### Computed work function and density of states near the Fermi level for selected films with (11-20) faces

The values in the table were not taken from experiment but calculated with PBEsol in Quantum ESPRESSO: they gave the work function and density of states near the Fermi level of 9 films with (11-20) faces.

\begin{tabular}{lrrrr}
\hline
crystal & crystal structure & film & work function (eV) & DOS within 0.2 eV of the Fermi level (states/eV per atom) \\
\hline
TiO(11-20) & – & 8 Å, Ti at the surface & 3.830 & 0.76 \\
Al6Ni(11-20) & R-3m & 7.1 Å & 4.198 & 0.46 \\
Cd5Ag3Au2(11-20) & – & 8 Å, Au at the surface & 4.369 & 0.39 \\
NbN(11-20) & – & 9 Å, Nb at the surface & 4.137 & 0.56 \\
ScNb2N3(11-20) & – & 9 Å, Sc at the surface & 2.961 & 0.39 \\
ZrMoN2(11-20) & P-6m2 & 4.4 Å & 3.673 & 0.76 \\
Sb(11-20) & R-3m & 4.3 Å & 4.288 & 0.27 \\
NaSr2La3(11-20) & – & 12 Å, Na at the surface & 2.887 & 1.56 \\
HfTaN2(11-20) & P-6m2 & 7.5 Å & 4.182 & 0.55 \\
\hline
\end{tabular}

Reading down the column, we found the largest work function for Cd5Ag3Au2(11-20) (4.369 eV) and the smallest work function for NaSr2La3(11-20) (2.887 eV). When the crystals were compared by density of states near the Fermi level and by work function, a higher density of states near the Fermi level was mostly matched by a smaller work function. This did not hold for NbN(11-20) and ScNb2N3(11-20). Although the density of states near the Fermi level was higher for NbN(11-20) (0.56 states/eV per atom) than for ScNb2N3(11-20) (0.39 states/eV per atom), the work function of NbN(11-20) (4.137 eV) was larger than that of ScNb2N3(11-20) (2.961 eV).